# Computed mean nearest-neighbour distance and formation energy for crystals that contain zirconium

For 8 crystals that contain zirconium, the mean nearest-neighbour distance and formation energy were calculated with MACE-MPA-0 in MACE. The values are collected in the following table. The column with the mean atomic mass is derived from the formula and not from any calculation.

| crystal | mean atomic mass (u) | mean nearest-neighbour distance (Å) | formation energy (eV/atom) |
|---|---|---|---|
| ZrTi2SnO8 (P-4m2) | 36.1 | 1.980 | -2.769 |
| ZrGa2PbO6 (R32) | 53.4 | 2.048 | -2.057 |
| Mg2ZrTiO6 (Fm-3m) | 28.4 | 2.121 | -2.605 |
| LiZr2AsO6 (P4/mmm) | 36.0 | 2.223 | -2.170 |
| ZrTa5C6 (C2/m) | 89.0 | 2.231 | -0.707 |
| Zr4CN3 (Pm-3m) | 52.4 | 2.313 | -1.583 |
| Zr2HfNiSi4 (Pm) | 66.5 | 2.484 | -0.636 |
| Zr2SiGe3 (Cm) | 71.4 | 2.659 | -0.609 |

Crystals with a larger mean nearest-neighbour distance tend to have a higher formation energy as well. The trend does not hold for Mg2ZrTiO6 and ZrGa2PbO6. Although the mean nearest-neighbour distance of Mg2ZrTiO6 is larger, at 2.121 Å compared with 2.048 Å, its formation energy is lower: -2.605 eV/atom against -2.057 eV/atom. LiZr2AsO6 and ZrTa5C6 have nearly the same mean nearest-neighbour distance, 2.223 Å and 2.231 Å, but clearly different values of formation energy, -2.170 eV/atom and -0.707 eV/atom. Not all of these crystals are necessarily accessible in practice. The calculations do not address this, and some exist only on paper.